**Calculated volume per atom and density of crystals of space group P4_2/mmc**

For 8 crystals of space group P4_2/mmc, we calculated the volume per atom and density with PBEsol, using VASP 6.6.1, and the results are collected in the table below. The mean atomic mass is included for reference and is obtained from the formula alone, not from the calculations.

| crystal | volume per atom (Å³) | density (g/cm³) | mean atomic mass (u) |
|---|---|---|---|
| CdSe | 29.1 | 5.45 | 96 |
| PtS | 18.3 | 10.30 | 114 |
| AgO | 14.2 | 7.22 | 62 |
| ScCoC | 13.0 | 4.92 | 39 |
| ZrH | 12.7 | 6.03 | 46 |
| TiO | 12.1 | 4.40 | 32 |
| CuO | 10.7 | 6.17 | 40 |
| TiH | 9.7 | 4.19 | 24 |

As a rule, though not without exceptions, a higher density goes along with a higher mean atomic mass in this set. Compare CuO with CdSe. The density is higher for CuO (6.17 g/cm³ against 5.45 g/cm³), but the mean atomic mass of CuO is lower (40 u against 96 u). That CdSe is less dense than CuO despite its heavier atoms is explained by the room they occupy, 29.1 Å³ per atom against 10.7 Å³. Of all the entries, PtS reaches the highest density, 10.30 g/cm³, whereas TiH shows the lowest, 4.19 g/cm³.